The table covers 7 crystals of space group Pmm2 that contain silver. Their maximum zone-centre phonon frequency without LO shift, Young's modulus and minimum optical phonon frequency were not measured but calculated, using PET-OMat-S as implemented in UPET 0.3.1.

```
crystal     max. phonon at Γ, no LO shift (cm⁻¹)  Young's modulus (GPa)  min. optical phonon at Γ (cm⁻¹)
TiAlAg6                                    200.4                  73.59                             58.0
Sc2HfNbAg4                                 202.2                  75.62                             41.9
Sc2ZrNbAg4                                 201.1                  76.52                             45.6
Al2Cu3Ag3                                  273.9                  77.95                             65.5
CoCu4Ag3                                   212.3                  84.32                             81.8
Sc2TiNbAg4                                 207.6                  86.69                             51.6
Cu2AgPt                                    219.5                 119.92                             84.2
```

At the two ends of the range of Young's modulus stood Cu2AgPt with 119.92 GPa and TiAlAg6 with 73.59 GPa. Where the Young's modulus was higher, the maximum zone-centre phonon frequency without LO shift was mostly higher too. Not every pair followed it. Sc2TiNbAg4 had a higher Young's modulus than Al2Cu3Ag3 (86.69 GPa against 77.95 GPa), but a maximum zone-centre phonon frequency without LO shift of 207.6 cm⁻¹, which was lower than the 273.9 cm⁻¹ of Al2Cu3Ag3. The mean Young's modulus was 94.06 GPa for the 3 crystals that contain copper and 78.11 GPa for the rest.